A table of maximum atomic spin moments for crystals that contain cobalt

Using r2SCAN in VASP 6.6.1, we calculated the maximum atomic spin moments of 18 crystals that contain cobalt, and the results are listed below. The geometries come from an earlier relaxation with PBEsol. The column for mean atomic mass is taken from the formula of each crystal, not from the calculations.

| crystal | structure | max. spin moment of an atom (μB) | mean atomic mass (u) |
|---|---|---|---|
| CoNi2Pt12 | I4/m | 2.2 | 167.8 |
| MnCo3 | P4/mmm | 3.3 | 57.9 |
| CoNiSn | P3m1 | 1.4 | 78.8 |
| AlFe2Co | P4/mmm | 2.4 | 49.4 |
| CsCoCuS2 | I-4m2 | 2.2 | 63.9 |
| Fe6CoPt | P4/mmm | 2.9 | 73.6 |
| Co2MoSi | Heusler | 1.5 | 60.5 |
| Co3PtSi4 | Amm2 | 0.8 | 60.5 |
| Co7Ir | Fmmm | 1.9 | 75.6 |
| Fe3CoNi5Pt3 | Pmm2 | 3.3 | 92.1 |
| Al3CoIr4 | P3m1 | 1.3 | 113.6 |
| CoNi3B2 | Fmm2 | 1.2 | 42.8 |
| Co3Ir | P-6m2 | 1.9 | 92.3 |
| FeCo4Pd | Cm | 2.9 | 66.3 |
| Fe7Co | P2/m | 2.6 | 56.2 |
| CoNiRu2 | P3m1 | 1.8 | 79.9 |
| MnCo2Ge | Heusler | 3.2 | 61.4 |
| CoNiMo2Si2 | R-3m | 1.5 | 60.9 |

On average, the maximum atomic spin moment is 1.3 μB for the 3 crystals that contain silicon, and 2.3 μB for the others. For these crystals, maximum atomic spin moment and mean atomic mass do not follow each other in any clear way.